Computed volume per atom, formation energy and density for crystals that contain gallium

Runs in MACE with MACE-MPA-0 gave the volume per atom, formation energy and density of the 11 crystals that contain gallium listed in the table. Unlike the other columns, the mean atomic mass followed directly from the formula.

```
crystal	volume per atom (Å³)	formation energy (eV/atom)	density (g/cm³)	mean atomic mass (u)
Ga2SeS (Pmn2_1)	25.651	-0.55	4.1	62.62
Ga2In2AsP3 (Pmm2)	24.420	-0.30	4.6	67.12
Ga4SbAs3 (Cm)	25.247	-0.28	5.1	78.18
ScGaO3 (Pnma)	10.357	-2.79	5.2	32.54
AlGa4BN6 (P3m1)	10.531	-0.59	5.3	33.39
GaHO2 (R-3m)	8.014	-0.77	5.3	25.68
Ga2O3 (C2/m)	10.931	-2.02	5.7	37.49
GaInO3 (R-3)	11.540	-1.84	6.7	46.51
Nd2AlGaO6 (R-3)	11.340	-3.09	7.0	48.12
Nb3Ga (Pm-3n)	17.293	-0.21	8.4	87.11
Ga3Pt5 (Cmmm)	15.173	-0.57	16.2	148.07
```

In most cases, a crystal with a larger volume per atom also showed a higher mean atomic mass. One case ran the other way: Ga2SeS, with the larger volume per atom (25.651 Å³ against 15.173 Å³ for Ga3Pt5), had a mean atomic mass of 62.62 u, lower than the 148.07 u of Ga3Pt5. The largest volume per atom in the table was found for Ga2SeS, at 25.651 Å³. The smallest volume per atom was that of GaHO2, at 8.014 Å³. The 5 crystals that contain oxygen had a mean volume per atom of 10.436 Å³. The others had a mean of 19.719 Å³.